For 8 point defects in crystals that contain aluminium, the change in volume per atom and maximum gap near the Fermi level were computed with PBEsol in Quantum ESPRESSO. The table shows them.

| crystal | crystal structure | defect | change in volume (%) | max. gap near the Fermi level (eV) |
|---|---|---|---|---|
| Al2GaSb3 | P3m1 | Hg-doped, cell of 36 atoms | 0.7 | 0.2 |
| Al2AsP | R3m | 25% Ge, −1.2% biaxial strain in the (0001) plane | 1.3 | 0.5 |
| AlGaInN3 | P3m1 | 16.7% Ge | 0.3 | 0.6 |
| Al2GaInN4 | Pm | 12.5% Ge | 1.3 | 1.6 |
| Al5GaN6 | P31m | 20% Cd | 7.5 | 2.3 |
| AlGaO3 | Cm | 16.7% Sn | 4.1 | 2.5 |
| Al3BN4 | P-42m | Be-doped, +2.4% biaxial strain in the (001) plane, cell of 32 atoms | -1.5 | 2.8 |
| La2ScAlO6 | R-3 | Zn-doped, cell of 40 atoms | 1.3 | 4.0 |

The maximum gap near the Fermi level ranges from 0.2 eV for Hg-doped Al2GaSb3 to 4.0 eV for Zn-doped La2ScAlO6. In this table the change in volume per atom and the maximum gap near the Fermi level show no clear relation.